Calculated values (MACE-MPA-0, MACE) of the Young's modulus, formation energy, Debye temperature and mean nearest-neighbour distance are tabulated for 10 crystals of three elements.

```
crystal,structure,Young's modulus (GPa),formation energy (eV/atom),elastic Debye temperature (K),mean nearest-neighbour distance (Å)
MnMoS3,P2_1/m,54,-0.643,278,2.342
In2AsP,Ima2,64,-0.236,243,2.610
Si3Ge3Sn2,Pm,80,0.089,300,2.465
Al2CuAg,Pmm2,94,-0.064,321,2.681
La4Hf3O12,R-3,187,-3.690,414,2.145
IrSnO4,I4_1md,197,-1.305,426,2.026
NbMoAs4,P2/m,214,-0.409,422,2.591
Ta5NbSb2,P-4m2,218,-0.130,304,2.721
Ta5Nb5N12,P321,413,-1.147,589,2.136
Ta5Nb3N8,Amm2,448,-1.097,562,2.208
```

As a rule, the Debye temperature rises with the Young's modulus in this table. An exception is Ta5NbSb2: its Young's modulus is higher than that of La4Hf3O12 (218 GPa against 187 GPa), yet its Debye temperature is lower (304 K against 414 K).